### Point defects in crystals that contain niobium: maximum shift of a host atom and density of states near the Fermi level

This table gives calculated maximum shift of a host atom and density of states near the Fermi level for 7 point defects in crystals that contain niobium. The method is PBE, and the calculations were done in VASP 6.6.1.

```
crystal    crystal structure                                      defect  max. shift of a host atom (Å)  DOS within 0.4 eV of the Fermi level (states/eV per atom)
Nb3Os                  Pm-3n                Nb vacancy, cell of 31 atoms                           0.27                                                      0.784
TaNbCN                   R3m                Nb vacancy, cell of 27 atoms                           0.15                                                      0.313
TaNbN2                  Imm2                Ta vacancy, cell of 31 atoms                           0.14                                                      0.228
NbCr2            cubic Laves         Nb-on-Cr antisite, cell of 24 atoms                           0.08                                                      0.987
Ti2NbMoN4               P3m1  N vacancy (next to 6 Ti), cell of 31 atoms                           0.06                                                      0.549
HfNbAlC                P-3m1  C vacancy (next to 6 Nb), cell of 31 atoms                           0.02                                                      0.502
Ta2NbSi6                C222         Nb-on-Ta antisite, cell of 36 atoms                           0.01                                                      0.316
```

Between the maximum shift of a host atom and the density of states near the Fermi level, this table shows no clear connection. Among these crystals, the Nb vacancy in Nb3Os has the largest maximum shift of a host atom (0.27 Å) and the Nb-on-Ta antisite in Ta2NbSi6 the smallest maximum shift of a host atom (0.01 Å).